We calculated the work function and density of states near the Fermi level of 18 films with (110) faces with LDA, using SIESTA 5.4.2, and collected the results in the table below. The geometries come from an earlier relaxation with r2SCAN.

```
crystal	crystal structure	film	work function (eV)	DOS within 0.2 eV of the Fermi level (states/eV per atom)
Ti4CO(110)	I4_1md	9.9 Å	2.711	1.11
Sc5NiAg4(110)	P4/mmm	9.3 Å	3.190	0.98
ZrAg5(110)	P4/mmm	8.3 Å	4.075	0.62
TiTaSi4(110)	F222	6.2 Å	4.193	0.62
NbAlNi2(110)	Heusler	8.4 Å	4.199	0.81
NbAlCo2(110)	P4/mmm	5.9 Å	4.265	0.83
Nb8Au(110)	I4/mmm	13.7 Å	4.293	1.16
Mg2TaPt3(110)	P4/mmm	8.1 Å	4.379	0.58
TiRu(110)	CsCl type	10.8 Å	4.389	0.70
TaAlCo2(110)	Heusler	4.2 Å	4.420	1.13
ZrAu2(110)	I4/mmm	12.5 Å	4.487	0.54
NbAlRu2(110)	P4/mmm	8.7 Å	4.574	0.56
Si3C(110)	Imm2	9.7 Å	4.646	0.16
Ge3C2(110)	Imm2	4.9 Å	4.684	0.34
CoNiSiGe(110)	Pmm2	8.9 Å	4.856	0.62
AlNiCu(110)	I4mm	10.3 Å	4.907	0.48
NiPdSi2(110)	Pmm2	4.6 Å	5.013	0.28
HfTaB2(110)	P4/mmm	9.3 Å	5.044	0.60
```

On the whole, the work function goes down as the density of states near the Fermi level goes up: where the density of states near the Fermi level is higher, the work function is mostly smaller. The trend does not hold for TaAlCo2(110) and ZrAg5(110). The density of states near the Fermi level is 1.13 states/eV per atom for TaAlCo2(110) and 0.62 states/eV per atom for ZrAg5(110), while the work function is 4.420 eV for TaAlCo2(110), which is larger than the 4.075 eV of ZrAg5(110). The density of states near the Fermi level barely differs between Ti4CO(110) (1.11 states/eV per atom) and TaAlCo2(110) (1.13 states/eV per atom), yet the work function is 2.711 eV for the first and 4.420 eV for the second.